Crystals of space group I4_1/a: mean nearest-neighbour distance and minimum direct gap

The calculations cover 16 crystals of space group I4_1/a. They were run with HSE06 in the unnamed code. The table collects the resulting mean nearest-neighbour distance and minimum direct gap. The mean atomic mass is not a calculated result. It follows directly from the formula.

| crystal | mean atomic mass (u) | mean nearest-neighbour distance (Å) | minimum direct gap (eV) |
|---|---|---|---|
| ScVO4 | 26.65 | 1.792 | 4.12 |
| MgMoO4 | 30.71 | 1.836 | 3.96 |
| CaMoO4 | 33.34 | 1.879 | 5.07 |
| ScNbO4 | 33.64 | 1.919 | 5.32 |
| ZrGeO4 | 37.98 | 1.830 | 5.97 |
| YNbO4 | 40.97 | 1.941 | 5.74 |
| CaWO4 | 47.99 | 1.893 | 5.83 |
| LaNbO4 | 49.30 | 1.963 | 5.94 |
| HfGeO4 | 52.52 | 1.828 | 6.39 |
| BiVO4 | 53.99 | 1.830 | 3.49 |
| LuNbO4 | 55.31 | 1.935 | 5.58 |
| CaWS4 | 58.69 | 2.317 | 1.79 |
| LuSbO4 | 60.12 | 1.955 | 4.32 |
| SrWS4 | 66.62 | 2.339 | 2.10 |
| CdWS4 | 70.75 | 2.252 | 1.99 |
| LuBiO4 | 74.66 | 2.054 | 2.53 |

A larger mean nearest-neighbour distance usually means a higher mean atomic mass in this table. The link is a tendency, not an exact one. One exception is ScNbO4 against HfGeO4. ScNbO4 has the larger mean nearest-neighbour distance (1.919 Å against 1.828 Å). Yet its mean atomic mass is lower: 33.64 u against 52.52 u. SrWS4 has the largest mean nearest-neighbour distance here, 2.339 Å. ScVO4 has the smallest, 1.792 Å.